# Results for crystals of space group R-3m: minimum optical phonon frequency, elastic constant C33, elastic constant C11 and elastic constant C13

This entry gives the calculated minimum optical phonon frequency, elastic constant C33, elastic constant C11 and elastic constant C13 for 12 crystals of space group R-3m, obtained with PET-OMat-S in UPET.

| crystal | min. optical phonon at Γ (cm⁻¹) | C33 (GPa) | C11 (GPa) | C13 (GPa) |
|---|---|---|---|---|
| Fe6CuSn4 | -90.69 | 194.2 | 123 | 60.56 |
| CaZnTe2 | 50.52 | 74.8 | 54 | 29.40 |
| LaNdH6 | 56.44 | 186.2 | 161 | 25.24 |
| In2Pd3 | 57.77 | 108.6 | 180 | 65.64 |
| Ga6InN7 | 64.36 | 429.9 | 383 | 69.19 |
| Ta7Cu6 | 67.33 | 277.8 | 282 | 122.65 |
| Sc6InN7 | 78.91 | 385.4 | 387 | 90.49 |
| Hf2V4C5 | 89.66 | 318.4 | 341 | 177.79 |
| PtGeO2 | 90.15 | 374.8 | 161 | 116.68 |
| Hf3NbC4 | 99.19 | 447.9 | 469 | 139.40 |
| NbAlC2 | 109.64 | 417.7 | 474 | 130.97 |
| GaInN2 | 117.88 | 345.5 | 275 | 82.67 |

A higher elastic constant C13 generally goes along with a higher minimum optical phonon frequency in this table, although the trend is not strict. Against the trend, the minimum optical phonon frequency of Hf2V4C5 is lower than that of GaInN2, 89.66 cm⁻¹ against 117.88 cm⁻¹, although its elastic constant C13 is higher, 177.79 GPa against 82.67 GPa. Fe6CuSn4 and LaNdH6 also break the tendency. The elastic constant C13 of Fe6CuSn4 is higher (60.56 GPa against 25.24 GPa), but its minimum optical phonon frequency is lower, at -90.69 cm⁻¹ against 56.44 cm⁻¹. The table places GaInN2 at the top in minimum optical phonon frequency with 117.88 cm⁻¹ and Fe6CuSn4 at the bottom with -90.69 cm⁻¹.

When a phonon frequency in the table carries a minus sign, it represents an imaginary mode, which indicates that this form of the structure is not stable.